This table collects surface energy, mean nearest-neighbour distance and band gap for 8 films with (10-10) faces that contain antimony, each calculated with r2SCAN in the unnamed code.

```
crystal               crystal structure    film  surface energy (J/m²)  mean nearest-neighbour distance (Å)  band gap (eV)
Zr6ZnSb2(10-10)                   P-62m  19.8 Å                   1.68                                2.852            0.0
Ca3Ag3SbAs2(10-10)                P-62m  18.7 Å                   0.96                                2.823            0.0
Cs3K2AgSb2(10-10)                  R-3m   8.9 Å                   0.37                                3.240            0.0
Al2Ga3InSb6(10-10)                 P31m   6.6 Å                   0.54                                2.655            0.8
Al3In3Sb2AsP3(10-10)               P31m   6.3 Å                   0.49                                2.475            0.9
In6SbAs3P2(10-10)                  P31m  19.3 Å                   0.56                                2.596            0.9
In6SbAs2P3(10-10)                  P31m  13.0 Å                   0.52                                2.575            1.2
Al3In3SbAs3P2(10-10)               P31m  12.4 Å                   0.61                                2.457            1.5
```

On the whole, band gap runs against mean nearest-neighbour distance: where the mean nearest-neighbour distance is larger, the band gap tends to be smaller. The trend does not hold for In6SbAs2P3(10-10) and Al3In3Sb2AsP3(10-10). Although the mean nearest-neighbour distance of In6SbAs2P3(10-10) is larger (2.575 Å versus 2.475 Å), its band gap is larger (1.2 eV versus 0.9 eV). A mean band gap of 1.1 eV holds for the 5 crystals that contain indium, against 0.0 eV for the rest.